This table covers 10 point defects in crystals that contain chromium. For each crystal it gives density of states near the Fermi level, distance to the site's neighbours and change in volume per atom, as calculated with r2SCAN+rVV10 in the unnamed plane-wave code.

```
crystal  crystal structure                      defect  DOS within 0.4 eV of the Fermi level (states/eV per atom)  mean distance to neighbours (Å)  change in volume (%)
Cr2WP3               P-6m2  Pb-doped, cell of 24 atoms                                                        0.5                             2.61                  7.33
ThCr2B6               Immm                     5.56% F                                                        0.4                             2.09                  2.77
Cr3Ge                Pm-3n                     16.7% V                                                        0.6                             2.65                  1.76
TiCr2          cubic Laves  Mo-doped, cell of 24 atoms                                                        0.6                             2.48                  1.66
Cr23C6               Fm-3m   W-doped, cell of 29 atoms                                                        0.8                             2.58                  1.53
NbCr2          cubic Laves  Ti-doped, cell of 24 atoms                                                        0.8                             2.52                  1.41
CrIr3           Cu3Au type   W-doped, cell of 32 atoms                                                        0.7                             2.70                  0.74
Cr3Si                Pm-3n  Ge-doped, cell of 32 atoms                                                        0.6                             2.53                  0.55
CrRh3           Cu3Au type  Fe-doped, cell of 32 atoms                                                        1.0                             2.67                 -0.32
Cr3Rh                Pm-3n  Ni-doped, cell of 32 atoms                                                        1.3                             2.48                 -0.99
```

Where the change in volume per atom is larger, the density of states near the Fermi level is usually lower. Compare W-doped Cr23C6 with Ge-doped Cr3Si. The change in volume per atom of W-doped Cr23C6 is larger: 1.53 % against 0.55 %. The density of states near the Fermi level of W-doped Cr23C6 is higher: 0.8 states/eV per atom against 0.6 states/eV per atom. Of the crystals in the table, Ni-doped Cr3Rh has the highest density of states near the Fermi level, at 1.3 states/eV per atom. The lowest density of states near the Fermi level belongs to ThCr2B6 with 5.56% F, at 0.4 states/eV per atom.